In this example we look at 15 point defects in crystals that contain scandium. For each of them the table gives the defect formation energy and gap between filled and empty levels, all calculated with r2SCAN using VASP.

| crystal | crystal structure | defect | defect formation energy (eV) | gap between filled and empty levels (eV) |
|---|---|---|---|---|
| Sc2CdO4 | spinel | Sc-on-Cd antisite, cell of 28 atoms | −3.4 | 0.0 |
| ScGa5N6 | R3 | O interstitial, cell of 25 atoms | 0.8 | 2.4 |
| Sc4AlN5 | R-3m | O interstitial, cell of 41 atoms | 0.8 | 0.4 |
| YScTa2O8 | P2 | Li interstitial, cell of 25 atoms | 0.8 | 0.0 |
| ScGaN2 | P3m1 | Ga-on-Sc antisite, cell of 36 atoms | 2.4 | 2.5 |
| Sc2GaInN4 | P3m1 | Sc interstitial, cell of 33 atoms | 2.8 | 0.0 |
| Sc2GaIn2N5 | Cm | N interstitial, cell of 31 atoms | 2.9 | 0.8 |
| Sc8Al2GaInN12 | P-1 | N vacancy (site 1 of 6), cell of 23 atoms | 3.1 | 0.0 |
| ScNiSb | half-Heusler | Ni-on-Sb antisite, cell of 24 atoms | 3.9 | 0.0 |
| YSc3AlN5 | Cm | N vacancy (next to 4 Sc and 2 Y), cell of 49 atoms | 4.1 | 0.0 |
| ScAlN2 | C2/m | N vacancy (next to 2 Al and 4 Sc), cell of 23 atoms | 4.3 | 0.0 |
| YScSi2O7 | C2/m | O vacancy (site 5 of 5), cell of 43 atoms | 6.3 | 3.4 |
| ScAl5N6 | R3 | N vacancy (site 1 of 4), cell of 23 atoms | 6.5 | 0.0 |
| Sc3Al2GaN6 | R3 | Sc vacancy, cell of 23 atoms | 10.0 | 0.1 |
| Sc3GaO6 | R-3 | Sc vacancy (site 1 of 2), cell of 39 atoms | 15.0 | 0.0 |

Reading down the column, we find that the defect formation energy is highest for the Sc vacancy in Sc3GaO6, at 15.0 eV, and lowest for the Sc-on-Cd antisite in Sc2CdO4, at −3.4 eV. The gap between filled and empty levels and the defect formation energy do not seem to follow each other in any clear way for the crystals listed. In this example the defects carry no charge, and their energies are for atoms exchanged with the pure elements.